## Crystals that contain fluorine: elastic constant C33 and longitudinal speed of sound

The elastic constant C33 and longitudinal speed of sound listed here for 9 crystals that contain fluorine are calculated values (PBEsol, the unnamed code).

```
crystal	C33 (GPa)	longitudinal speed of sound (km/s)
CsSb4F13 (I-4)	40	2.511
CoPtF6 (R-3)	91	3.522
CaMgBiF (P4/nmm)	66	3.690
GaInF6 (R-3)	88	3.769
Ca2CdSe2F2 (P-4m2)	96	4.590
MgHfF6 (R-3)	91	5.019
SrCa2F6 (P-3m1)	126	5.973
ZrSF2 (P4/mmm)	318	6.905
TiSF2 (P4/mmm)	301	7.841
```

- The elastic constant C33 ranges from 40 GPa for CsSb4F13 to 318 GPa for ZrSF2.
- A higher longitudinal speed of sound generally goes with a higher elastic constant C33 here, though not in every case.
- An exception: GaInF6 has a higher longitudinal speed of sound than CoPtF6 (3.769 km/s against 3.522 km/s), yet its elastic constant C33 is lower (88 GPa against 91 GPa).